We calculated work function and density of states near the Fermi level for 13 films that contain copper with WC, running SIESTA. The values follow. Before these calculations, all structures had been relaxed with PBEsol.

```
crystal         crystal structure                     film  work function (eV)  DOS within 0.2 eV of the Fermi level (states/eV per atom)
CoNi2Cu(110)                 Pmm2                    8.0 Å                 5.1                                                      1.204
CuAu3(311)             Cu3Au type                    4.8 Å                 5.0                                                      0.271
Ni3Cu4Ag2(010)                  –  11 Å, Ag at the surface                 4.7                                                      0.744
In2CuAu3(110)                P4mm                   10.0 Å                 4.6                                                      0.331
CuAuSb(010)                  Pmm2                   10.5 Å                 4.6                                                      0.361
Al2Ni3Cu4(010)                  –  11 Å, Al at the surface                 4.5                                                      0.550
ZrCuSiAs(100)              P4/nmm                    7.3 Å                 4.5                                                      0.520
Co3Cu2Si4(110)                  –  11 Å, Cu at the surface                 4.4                                                      0.544
CoCu(11-20)               WC type                    6.1 Å                 4.4                                                      1.123
MnCu2Sn(001)                 Cmcm                    6.5 Å                 4.4                                                      0.497
NiCu(110)                    C2/m                    9.5 Å                 4.3                                                      1.187
CoCuSi2(010)               Pmc2_1                   11.3 Å                 3.9                                                      0.481
TiNbCu4(110)                 Amm2                    7.7 Å                 3.5                                                      0.752
```

The table shows no clear tendency connecting density of states near the Fermi level with work function. Ni3Cu4Ag2(010) and TiNbCu4(110) have nearly the same density of states near the Fermi level, 0.744 states/eV per atom and 0.752 states/eV per atom, but clearly different work functions, 4.7 eV and 3.5 eV.